The table below lists the mean nearest-neighbour distance and shear modulus of 13 crystals of three elements, calculated with PBEsol in VASP.

```json
[
  {"crystal": "HfTi2N3", "structure": "Immm", "mean nearest-neighbour distance (Å)": 2.1263, "shear modulus (GPa)": 181.5},
  {"crystal": "YAgSe2", "structure": "P3m1", "mean nearest-neighbour distance (Å)": 2.6425, "shear modulus (GPa)": 15.4},
  {"crystal": "Na2Cd3Te4", "structure": "P-43m", "mean nearest-neighbour distance (Å)": 2.8929, "shear modulus (GPa)": 8.3},
  {"crystal": "TlAgS2", "structure": "I-42d", "mean nearest-neighbour distance (Å)": 2.5120, "shear modulus (GPa)": 14.4},
  {"crystal": "B2PN", "structure": "Pmn2_1", "mean nearest-neighbour distance (Å)": 1.6733, "shear modulus (GPa)": 204.9},
  {"crystal": "AlFe2Sn", "structure": "Heusler", "mean nearest-neighbour distance (Å)": 2.5638, "shear modulus (GPa)": 97.3},
  {"crystal": "Ba2SnO4", "structure": "I4/mmm", "mean nearest-neighbour distance (Å)": 2.2344, "shear modulus (GPa)": 54.6},
  {"crystal": "NaZnAs", "structure": "P4/nmm", "mean nearest-neighbour distance (Å)": 2.7266, "shear modulus (GPa)": 23.6},
  {"crystal": "CaFeH3", "structure": "cubic perovskite", "mean nearest-neighbour distance (Å)": 1.8765, "shear modulus (GPa)": 73.2},
  {"crystal": "VAlC2", "structure": "R-3m", "mean nearest-neighbour distance (Å)": 2.0733, "shear modulus (GPa)": 152.5},
  {"crystal": "Na3PS4", "structure": "I-43m", "mean nearest-neighbour distance (Å)": 2.3487, "shear modulus (GPa)": 4.7},
  {"crystal": "LuAl3C3", "structure": "P6_3/mmc", "mean nearest-neighbour distance (Å)": 2.0807, "shear modulus (GPa)": 145.8},
  {"crystal": "LiCu2Ge", "structure": "Heusler", "mean nearest-neighbour distance (Å)": 2.5159, "shear modulus (GPa)": 46.0}
]
```

The largest mean nearest-neighbour distance in the table is that of Na2Cd3Te4, at 2.8929 Å, whereas B2PN, at 1.6733 Å, has the smallest. For most of the crystals, a higher shear modulus goes together with a smaller mean nearest-neighbour distance.

An exception is NaZnAs: its shear modulus (23.6 GPa) is higher than that of Na3PS4 (4.7 GPa), yet its mean nearest-neighbour distance (2.7266 Å) is larger than that of Na3PS4 (2.3487 Å). HfTi2N3 and CaFeH3 likewise do not follow the tendency. With 181.5 GPa, the shear modulus of HfTi2N3 is higher than the 73.2 GPa of CaFeH3, but its mean nearest-neighbour distance (2.1263 Å) is larger than that of CaFeH3 (1.8765 Å).